### Effective electron mass, band gap and effective hole mass of crystals of space group P3m1

We calculated the effective electron mass, band gap and effective hole mass of 10 crystals of space group P3m1 at the LDA level with FLEUR MaX-R8.1. The values are listed in the table below. The crystal structures had previously been relaxed with PBEsol. The mean atomic mass requires no calculation, being determined by the composition of each crystal.

| crystal | electron mass (mₑ) | band gap (eV) | hole mass (mₑ) | mean atomic mass (u) |
|---|---|---|---|---|
| Al6Sb3As2P | 0.22 | 0.4 | 0.24 | 59.0 |
| CdSiCS | 0.31 | 0.5 | 0.42 | 46.1 |
| MgHgS2 | 0.10 | 0.6 | 0.27 | 72.3 |
| MgZn2CdSe2S2 | 0.12 | 1.2 | 0.33 | 61.2 |
| MgCd2S3 | 0.15 | 1.4 | 0.37 | 57.6 |
| MgZnSe2 | 0.12 | 1.5 | 0.32 | 61.9 |
| BeCdSeS | 0.18 | 1.7 | 0.43 | 58.1 |
| Zn2BeS3 | 0.21 | 2.6 | 0.42 | 39.3 |
| YAlO3 | 0.39 | 2.9 | 1.30 | 32.8 |
| LuScO3 | 0.98 | 3.5 | 0.84 | 53.6 |

In most cases, a crystal whose mean atomic mass is higher has an effective electron mass that is smaller. Al6Sb3As2P and MgCd2S3 provide a counterexample. The mean atomic mass of Al6Sb3As2P is higher (59.0 u against 57.6 u), but the effective electron mass of Al6Sb3As2P is larger (0.22 mₑ against 0.15 mₑ).